Using the unnamed code with HSE06, I obtained the density of states near the Fermi level and maximum atomic spin moment of 11 point defects in crystals that contain cobalt, listed in the table below. I took the geometries from a prior relaxation with PBEsol.

```json
[
  {"crystal": "MnAlCo2", "crystal structure": "Heusler", "defect": "Fe-doped, cell of 32 atoms", "DOS within 0.4 eV of the Fermi level (states/eV per atom)": 0.58, "max. spin moment of an atom (μB)": 3.445},
  {"crystal": "FeCo2Si", "crystal structure": "Heusler", "defect": "Rh-doped, cell of 32 atoms", "DOS within 0.4 eV of the Fermi level (states/eV per atom)": 0.11, "max. spin moment of an atom (μB)": 3.335},
  {"crystal": "Fe2Co3Ge", "crystal structure": "P-3m1", "defect": "Ni-doped, cell of 36 atoms", "DOS within 0.4 eV of the Fermi level (states/eV per atom)": 0.10, "max. spin moment of an atom (μB)": 3.325},
  {"crystal": "TaCo2", "crystal structure": "cubic Laves", "defect": "V-doped, cell of 24 atoms", "DOS within 0.4 eV of the Fermi level (states/eV per atom)": 0.68, "max. spin moment of an atom (μB)": 2.167},
  {"crystal": "Co3Rh", "crystal structure": "Cu3Au type", "defect": "Nb-doped, cell of 32 atoms", "DOS within 0.4 eV of the Fermi level (states/eV per atom)": 0.36, "max. spin moment of an atom (μB)": 2.163},
  {"crystal": "In2CoAu2", "crystal structure": "P3m1", "defect": "far pair of Cu dopants, cell of 30 atoms", "DOS within 0.4 eV of the Fermi level (states/eV per atom)": 0.24, "max. spin moment of an atom (μB)": 2.014},
  {"crystal": "Co", "crystal structure": "fcc", "defect": "Pb-doped, cell of 27 atoms", "DOS within 0.4 eV of the Fermi level (states/eV per atom)": 0.39, "max. spin moment of an atom (μB)": 1.978},
  {"crystal": "NbAlCo2", "crystal structure": "Heusler", "defect": "Nb vacancy, cell of 31 atoms", "DOS within 0.4 eV of the Fermi level (states/eV per atom)": 0.41, "max. spin moment of an atom (μB)": 1.566},
  {"crystal": "HfCo2Sn", "crystal structure": "Heusler", "defect": "Ni-doped, cell of 32 atoms", "DOS within 0.4 eV of the Fermi level (states/eV per atom)": 0.13, "max. spin moment of an atom (μB)": 1.490},
  {"crystal": "TaAlCo2", "crystal structure": "Heusler", "defect": "Hg-doped, cell of 32 atoms", "DOS within 0.4 eV of the Fermi level (states/eV per atom)": 0.27, "max. spin moment of an atom (μB)": 1.340},
  {"crystal": "CoSi", "crystal structure": "CsCl type", "defect": "Ga-doped, cell of 32 atoms", "DOS within 0.4 eV of the Fermi level (states/eV per atom)": 0.10, "max. spin moment of an atom (μB)": 1.084}
]
```

In this set, the maximum atomic spin moment is largest for Fe-doped MnAlCo2 and smallest for Ga-doped CoSi. The maximum atomic spin moment and the density of states near the Fermi level do not appear to be related in any clear way here. A similar maximum atomic spin moment does not imply a similar density of states near the Fermi level, as V-doped TaCo2 and Nb-doped Co3Rh show: their maximum atomic spin moments are 2.167 μB and 2.163 μB, their densities of states near the Fermi level 0.68 states/eV per atom and 0.36 states/eV per atom.